Table of formation energy, density of states near the Fermi level and volume per atom for crystals of space group P3m1

Calculations with r2SCAN in the unnamed code gave the formation energy, density of states near the Fermi level and volume per atom shown here for 14 crystals of space group P3m1.

\begin{tabular}{lrrr}
\hline
crystal & formation energy (eV/atom) & DOS within 0.2 eV of the Fermi level (states/eV per atom) & volume per atom (Å³) \\
\hline
TaWMoC3 & -0.1395 & 0.419 & 10.62 \\
AlWN2 & -0.7326 & 0.650 & 11.06 \\
HfTaMoC3 & -0.6170 & 0.389 & 11.25 \\
TaMo2SiC4 & 0.1361 & 0.248 & 12.52 \\
TaWN & -0.3706 & 0.573 & 12.77 \\
Al3NiIrRu & -0.8451 & 0.424 & 12.83 \\
ZrMoC2 & -0.1268 & 0.406 & 13.26 \\
CoNiRuSi6 & -0.3654 & 0.327 & 13.38 \\
Zr3Ti3C4 & -0.8105 & 0.262 & 14.14 \\
Ge3C & 0.5695 & 0.144 & 17.11 \\
Si3Sn2C3 & 1.1873 & 0.286 & 17.36 \\
InAu2Pd & -0.1350 & 0.343 & 18.15 \\
LaZnAuAs2 & -0.8185 & 0.047 & 22.82 \\
In3Sb2P & -0.2342 & 0.029 & 31.95 \\
\hline
\end{tabular}

Crystals with a larger volume per atom tend to have a lower density of states near the Fermi level. An exception is InAu2Pd: its volume per atom is larger than that of TaMo2SiC4 (18.15 Å³ against 12.52 Å³), but its density of states near the Fermi level is higher (0.343 states/eV per atom against 0.248 states/eV per atom). Likewise, Al3NiIrRu has a larger volume per atom than HfTaMoC3 (12.83 Å³ and 11.25 Å³), but a higher density of states near the Fermi level (0.424 states/eV per atom and 0.389 states/eV per atom). Across the table, the volume per atom ranges from 10.62 Å³ for TaWMoC3 to 31.95 Å³ for In3Sb2P. Mean volume per atom: 11.79 Å³ for the 4 crystals that contain tantalum, 17.21 Å³ for the rest.